Calculations with optB86b-vdW in VASP gave the transverse speed of sound and Fermi velocity shown here. The table contains 10 crystals of two elements.

| crystal | structure | transverse speed of sound (km/s) | mean Fermi velocity (×10⁵ m/s) |
|---|---|---|---|
| ThBi | CsCl type | 1.6 | 3.75 |
| LiAl | Fd-3m | 4.4 | 5.32 |
| FePt3 | Cu3Au type | 2.1 | 3.06 |
| CuIr | P4/mmm | 2.1 | 3.29 |
| LiGa | Fd-3m | 2.6 | 5.36 |
| Co2P | antifluorite | 4.0 | 4.86 |
| MnCo | CsCl type | 3.6 | 3.19 |
| Ga2Pt | antifluorite | 1.4 | 9.97 |
| CaPd | CsCl type | 2.0 | 6.37 |
| LiZn | Fd-3m | 2.5 | 9.97 |

Knowing the transverse speed of sound of a crystal here gives no clear hint about its Fermi velocity. The highest transverse speed of sound in the table belongs to LiAl, at 4.4 km/s. The lowest belongs to Ga2Pt, at 1.4 km/s.